For 17 crystals of two elements, the mean nearest-neighbour distance and density of states near the Fermi level were computed with vdW-DF-cx in SIESTA, and the results appear in the table. The average atomic mass came from the formula alone, not from the calculations.

| crystal | structure | mean atomic mass (u) | mean nearest-neighbour distance (Å) | DOS within 0.2 eV of the Fermi level (states/eV per atom) |
|---|---|---|---|---|
| SiC | P3m1 | 20.05 | 1.8171 | 0.314 |
| HfC | rock salt | 95.25 | 2.3133 | 0.142 |
| NiCu3 | Cu3Au type | 62.33 | 2.5015 | 0.538 |
| HfS | NiAs type | 105.28 | 2.5969 | 0.289 |
| ZrSi | Pnma | 59.65 | 2.6027 | 0.261 |
| LaSi2 | I4_1/amd | 65.03 | 2.6326 | 0.518 |
| GaS | NiAs type | 50.89 | 2.6481 | 0.286 |
| TaV | Cmmm | 115.95 | 2.6770 | 1.641 |
| NbRh3 | Cu3Au type | 100.41 | 2.7290 | 0.571 |
| LiAg | R-3m | 57.41 | 2.7697 | 0.322 |
| Sc2Ge | P6_3/mmc | 54.18 | 2.8141 | 1.333 |
| ZrRh | CsCl type | 97.07 | 2.8254 | 0.925 |
| HfV | CsCl type | 114.72 | 2.8383 | 1.539 |
| HfCd2 | cubic Laves | 134.44 | 2.9410 | 1.249 |
| MgIn2 | I4/mmm | 84.65 | 3.1749 | 0.442 |
| Li3La | Fm-3m | 39.93 | 3.2346 | 1.188 |
| LaSc3 | Fm-3m | 68.44 | 3.2460 | 1.556 |

Where the mean nearest-neighbour distance was larger, the density of states near the Fermi level was usually higher too. One exception was MgIn2 compared with TaV. Its mean nearest-neighbour distance was larger, at 3.1749 Å versus 2.6770 Å, but its density of states near the Fermi level, at 0.442 states/eV per atom, was lower than the 1.641 states/eV per atom of TaV. The comparison of GaS with NiCu3 turned up a further case. The mean nearest-neighbour distance of GaS was larger (2.6481 Å versus 2.5015 Å), and yet the density of states near the Fermi level of GaS was lower (0.286 states/eV per atom versus 0.538 states/eV per atom).